The table below lists mean nearest-neighbour distance, density and lattice parameter c for 6 crystals of space group R32, all calculated with rSCAN in VASP.

| crystal | mean nearest-neighbour distance (Å) | density (g/cm³) | c (Å) |
|---|---|---|---|
| SiO2 | 1.611 | 2.094 | 7.84 |
| GeO2 | 1.737 | 3.072 | 8.32 |
| Ti2TaN3 | 2.165 | 8.758 | 8.25 |
| TaNb2N3 | 2.229 | 10.326 | 8.67 |
| TaMo2N3 | 2.189 | 11.127 | 8.53 |
| TaW2N3 | 2.196 | 15.825 | 8.61 |

In this set the density is highest for TaW2N3 (15.825 g/cm³) and lowest for SiO2 (2.094 g/cm³). Crystals with a larger mean nearest-neighbour distance tend to have a higher density as well. Against the trend, TaNb2N3 combines a larger mean nearest-neighbour distance than TaMo2N3 (2.229 Å versus 2.189 Å) with a lower density (10.326 g/cm³ versus 11.127 g/cm³).